Crystals of space group I4/mmm that contain molybdenum, computed volume per atom and elastic constant C44

For 13 crystals of space group I4/mmm that contain molybdenum, the volume per atom and elastic constant C44 were calculated in UPET 0.3.1 with PET-MAD-S 1.6. The results are tabulated here.

```
crystal	volume per atom (Å³)	C44 (GPa)
NbMo2	16.47	65
Al2Mo	15.06	128
Pd3Mo	14.83	105
TiMo2	15.97	63
Ti2MoCN2	9.82	65
Nb7Mo	17.89	13
Hf2NbMo2C5	11.29	92
Al3Mo2	15.38	82
Ti2Al12WMo	15.10	101
Al4CuMo	17.48	60
NbV2Mo2C5	10.08	101
Nb2Mo3	16.64	50
Al3Mo	14.78	94
```

In most cases, the elastic constant C44 is lower where the volume per atom is larger. One case against the trend: for Al2Mo the volume per atom is 15.06 Å³ and the elastic constant C44 is 128 GPa, for Ti2MoCN2 the volume per atom is 9.82 Å³ and the elastic constant C44 is 65 GPa. The larger volume per atom here comes with the higher elastic constant C44. Nb7Mo has the largest volume per atom in the table (17.89 Å³), and Ti2MoCN2 has the smallest volume per atom (9.82 Å³). The 3 crystals that contain carbon have a mean volume per atom of 10.40 Å³, the others one of 15.96 Å³.